### Volume per atom and density of crystals of two elements

Values of volume per atom and density for 10 crystals of two elements are given below. They were calculated with VASP at the PBE+SOC level. Mean atomic mass comes from the chemical formula, not from the calculations.

```
crystal,structure,volume per atom (Å³),mean atomic mass (u),density (g/cm³)
ZrO2,Pm,11.54,41,5.9
PdB2,P6/mmm,9.58,43,7.4
NbP,I4_1md,15.97,62,6.4
GaGe,zinc blende,24.34,71,4.9
CdS,zinc blende,26.15,72,4.6
InP,zinc blende,26.46,73,4.6
TaN,WC type,10.92,97,14.8
PbS,zinc blende,36.72,120,5.4
PtAs,zinc blende,22.26,135,10.1
NbIr,P4/mmm,16.08,143,14.7
```

Compare NbP (volume per atom 15.97 Å³, density 6.4 g/cm³) with NbIr (volume per atom 16.08 Å³, density 14.7 g/cm³). The volumes per atom are close, the densities clearly differ. Crystals with a larger volume per atom mostly have a lower density. The tendency does not hold for PtAs and ZrO2. Here PtAs has the larger volume per atom, 22.26 Å³ against 11.54 Å³, but a higher density, 10.1 g/cm³ against 5.9 g/cm³. PtAs has the larger volume per atom, yet it is denser than ZrO2. Its atoms are heavier on average: 135 u against 41 u. Density is the mean atomic mass divided by the volume per atom, so the heavier atoms outweigh the larger volume.